## Computed band gap and electron affinity for films with (11-20) faces that contain nitrogen

The table below lists the band gap and electron affinity of 8 films with (11-20) faces that contain nitrogen, all calculated with PBEsol in VASP. Before these calculations, all structures were relaxed with PBE.

```
crystal	crystal structure	film	band gap (eV)	electron affinity (eV)
YAl2InN4(11-20)	P3m1	8.5 Å	1.296	3.1
ScAlN2(11-20)	P3m1	6.7 Å	2.241	2.2
InN(11-20)	wurtzite	5.3 Å	0.348	4.9
InAlN2(11-20)	P3m1	10.0 Å	0.952	4.4
ScInN2(11-20)	R-3m	6.6 Å	0.332	4.1
In2PN(11-20)	P3m1	9.7 Å	0.310	4.8
B2PN(11-20)	R3m	5.8 Å	1.128	4.3
AlBPN(11-20)	P3m1	11.1 Å	1.458	3.5
```

In general, a larger electron affinity goes along with a smaller band gap in this set. InAlN2(11-20) and ScInN2(11-20) go against this: InAlN2(11-20) has the larger electron affinity of the two (4.4 eV against 4.1 eV), yet its band gap is larger (0.952 eV against 0.332 eV).

Among the 4 crystals that contain aluminium, the electron affinity averages 3.3 eV, whereas the others give a mean of 4.5 eV. The electron affinity is largest for InN(11-20), at 4.9 eV, and smallest for ScAlN2(11-20), at 2.2 eV.